Calculated layer spacing, ionisation energy, band gap and mean nearest-neighbour distance for sheets that contain gallium

Calculated with r2SCAN+D3(BJ) in VASP, the layer spacing, ionisation energy, band gap and mean nearest-neighbour distance of 9 sheets that contain gallium are collected in the table below.

| crystal | form | layer spacing (Å) | ionisation energy (eV) | band gap (eV) | mean nearest-neighbour distance (Å) |
|---|---|---|---|---|---|
| Ga2NiS4 | 2 layers | 11.991 | 4.85 | 1.12 | 2.26 |
| GaS | turned 180°, S over a hollow | 7.779 | 6.15 | 2.45 | 2.33 |
| GaInS3 | 2 layers | 9.655 | 7.04 | 2.50 | 2.33 |
| GaTeCl | 2 layers | 7.275 | 6.81 | 2.62 | 2.33 |
| Ga2Se5 | 2 layers | 6.222 | 5.53 | 1.59 | 2.42 |
| GaSe | turned 180°, Se over Se | 8.670 | 5.83 | 2.21 | 2.44 |
| Ga3InSe4 | 2 layers | 8.182 | 5.82 | 1.77 | 2.47 |
| GaIn5Se4S2 | 2 layers | 8.346 | 6.02 | 1.54 | 2.55 |
| Ga2In4TeSe5 | 2 layers | 8.429 | 5.69 | 1.33 | 2.58 |

Where the band gap is larger, the ionisation energy tends to be higher too. Against the tendency, Ga3InSe4 has a larger band gap than GaIn5Se4S2 (1.77 eV against 1.54 eV) and still an ionisation energy that is lower, 5.82 eV against 6.02 eV. Ionisation energy ranges from 4.85 eV for Ga2NiS4 to 7.04 eV for GaInS3.